For 10 sheets that contain selenium, the energy above the bulk and layer spacing given here were calculated with rev-vdW-DF2, using VASP.

```
crystal        form  energy above the bulk (J/m²)  layer spacing (Å)
Ge3TeSeS   2 layers                         1.150              10.94
MnFeSe2    4 layers                         0.419               5.74
Sb2TeSe2   3 layers                         0.406               9.74
MoSe2      2 layers                         0.367               6.50
Sb4Te5Se   2 layers                         0.363              10.13
HgSnSe2    2 layers                         0.353               7.90
GaAsTeSe2  2 layers                         0.351               9.49
ZrSe2      2 layers                         0.349               6.15
Sc2TeSe2   3 layers                         0.327               9.61
Ga2InSe3   2 layers                         0.259               8.16
```

With 1.150 J/m², Ge3TeSeS shows the highest energy above the bulk of the set, while Ga2InSe3, with 0.259 J/m², shows the lowest. Within this table, the layer spacing and the energy above the bulk show no clear relation to each other.